I used CP2K 2026.2 with PBE to calculate the electron affinity and minimum direct gap for 9 films with (010) faces. The table gives the values I obtained. All structures were taken from an earlier relaxation with PBEsol.

| crystal | crystal structure | film | electron affinity (eV) | minimum direct gap (eV) |
|---|---|---|---|---|
| Si3Sn(010) | Fmm2 | 19.2 Å, H-capped | 3.853 | 0.556 |
| Si2Ge2H(010) | – | 13 Å, H-capped, H at the surface | 3.884 | 0.676 |
| AlIn2N3(010) | Imm2 | 15.2 Å | 4.463 | 0.729 |
| Al2GaSb3(010) | Cm | 13.0 Å | 4.079 | 0.967 |
| Mg2SnS3(010) | Immm | 13.7 Å | 3.404 | 1.213 |
| Ge2N2O(010) | Cmc2_1 | 11.6 Å | 4.617 | 1.957 |
| LiYO2(010) | P2_1/c | 6.1 Å | 1.706 | 2.901 |
| Mg2SnO4(010) | Pbam | 14.7 Å | 3.905 | 2.952 |
| LuTaO4(010) | P2/c | 16.2 Å | 3.605 | 4.250 |

I also checked whether the electron affinity depends on the minimum direct gap, but the values in the table show no clear link. The 4 crystals that contain oxygen have a mean minimum direct gap of 3.015 eV, while the others have a mean of 0.828 eV. The minimum direct gap is almost equal for LiYO2(010) (2.901 eV) and Mg2SnO4(010) (2.952 eV). Their electron affinity, however, differs clearly: 1.706 eV for LiYO2(010) and 3.905 eV for Mg2SnO4(010).